The rows hold 9 crystals that contain aluminium. Their maximum zone-centre phonon frequency without LO shift and density are calculated values, obtained with PET-OMat-S in UPET.

```
crystal      structure  max. phonon at Γ, no LO shift (cm⁻¹)  density (g/cm³)
Al2GaPN2          P2_1                                648.21              3.7
AlIn4P4N           R3m                                504.27              4.5
YSc3AlN5           R3m                                647.19              4.6
AlIn3As4            Cm                                316.55              5.0
Al2Ga3Sb3N2         Cm                                621.44              5.3
Al4NiCu2Ru        Pmmm                                399.24              6.3
Mn2AlSb           P2_1                                334.56              6.9
AlNiPtAs        Pmn2_1                                310.55              9.7
TaAl           WC type                                356.52             10.0
```

The density of TaAl is the highest here, at 10.0 g/cm³. That of Al2GaPN2 is the lowest, at 3.7 g/cm³. Maximum zone-centre phonon frequency without LO shift and density run in opposite directions, as a rule. A higher maximum zone-centre phonon frequency without LO shift mostly comes with a lower density. Compare Al4NiCu2Ru with AlIn3As4. The maximum zone-centre phonon frequency without LO shift is 399.24 cm⁻¹ for Al4NiCu2Ru and 316.55 cm⁻¹ for AlIn3As4. The density is 6.3 g/cm³ and 5.0 g/cm³. So Al4NiCu2Ru has the higher maximum zone-centre phonon frequency without LO shift and yet the higher density. Split the table. The 4 crystals that contain nitrogen average 4.5 g/cm³ in density, the remaining ones 7.6 g/cm³.